The table lists electron affinity, ionisation energy and band gap for 13 films that contain oxygen. All values were calculated with HSE06 in VASP. Structures were taken from an earlier relaxation with r2SCAN.

<table>
<tr><th>crystal</th><th>crystal structure</th><th>film</th><th>electron affinity (eV)</th><th>ionisation energy (eV)</th><th>band gap (eV)</th></tr>
<tr><td>NiAsO4(110)</td><td>I4_1md</td><td>13.2 Å</td><td>7.344</td><td>8.61</td><td>1.27</td></tr>
<tr><td>PbO2(010)</td><td>Pbcn</td><td>5.9 Å</td><td>6.977</td><td>8.50</td><td>1.52</td></tr>
<tr><td>Ag2O(111)</td><td>Pn-3m</td><td>8.1 Å</td><td>4.230</td><td>5.76</td><td>1.53</td></tr>
<tr><td>Cu2O(311)</td><td>Pn-3m</td><td>3.8 Å</td><td>3.930</td><td>5.48</td><td>1.55</td></tr>
<tr><td>La2ZnNiO6(11-20)</td><td>R-3</td><td>11.0 Å</td><td>5.312</td><td>7.14</td><td>1.83</td></tr>
<tr><td>TaVO5(010)</td><td>P2_1/m</td><td>7.4 Å</td><td>4.590</td><td>7.68</td><td>3.10</td></tr>
<tr><td>SnO2(0001)</td><td>P3_221</td><td>10.4 Å</td><td>5.126</td><td>8.51</td><td>3.39</td></tr>
<tr><td>ScTaO4(010)</td><td>P-1</td><td>15.3 Å</td><td>1.176</td><td>4.57</td><td>3.39</td></tr>
<tr><td>MgZnO2(11-20)</td><td>P3m1</td><td>9.8 Å</td><td>3.047</td><td>6.80</td><td>3.75</td></tr>
<tr><td>Sc2O3(100)</td><td>C2/m</td><td>11.3 Å</td><td>2.020</td><td>7.50</td><td>5.48</td></tr>
<tr><td>KBrO3(11-20)</td><td>R3m</td><td>11.8 Å</td><td>1.878</td><td>7.49</td><td>5.61</td></tr>
<tr><td>ThGeO4(001)</td><td>I4_1/a</td><td>14.3 Å</td><td>2.234</td><td>7.86</td><td>5.63</td></tr>
<tr><td>CaWO4(101)</td><td>I4_1/a</td><td>4.7 Å</td><td>1.786</td><td>8.36</td><td>6.58</td></tr>
</table>

For CaWO4(101) the band gap is 6.58 eV, the largest value here. For NiAsO4(110) it is 1.27 eV, the smallest value. Crystals with a larger electron affinity mostly have a smaller band gap. The tendency does not hold for ThGeO4(001) and ScTaO4(010). Here ThGeO4(001) has the larger electron affinity, 2.234 eV against 1.176 eV, but a larger band gap, 5.63 eV against 3.39 eV.